Values of formation energy, mean nearest-neighbour distance and density for 9 crystals that contain zirconium. They were calculated in Quantum ESPRESSO 7.5 with PBEsol. The mean atomic mass is given for reference. It follows directly from the formula.

```
crystal            mean atomic mass (u)  formation energy (eV/atom)  mean nearest-neighbour distance (Å)  density (g/cm³)
CaZrCu2S4 (Pc)                       48                      -1.202                                 2.35            4.691
ZrTiGe2O8 (I-4)                      34                      -2.495                                 1.83            5.762
LiZr2BiO6 (Pmm2)                     49                      -2.606                                 2.05            5.873
Zr6Al2CO (C2/m)                      63                      -1.021                                 2.39            6.056
ZrHfSn2O6 (R3m)                      60                      -2.556                                 2.06            7.033
ZrAlPd2 (Heusler)                    83                      -0.825                                 2.76            8.460
Zr5HfN6 (P-6m2)                      60                      -1.926                                 2.27            8.489
Zr6HfRuN8 (P2/m)                     59                      -1.658                                 2.22            8.506
ZrHf7N8 (P-6m2)                      91                      -1.927                                 2.25           13.186
```

A higher formation energy mostly goes with a larger mean nearest-neighbour distance in this table. An example that breaks the trend is ZrTiGe2O8, whose formation energy of -2.495 eV/atom is higher than the -2.606 eV/atom of LiZr2BiO6, but whose mean nearest-neighbour distance of 1.83 Å is smaller than the 2.05 Å of LiZr2BiO6. The mean nearest-neighbour distance of ZrAlPd2 is 2.76 Å, the largest here. The mean nearest-neighbour distance of ZrTiGe2O8 is 1.83 Å, the smallest here.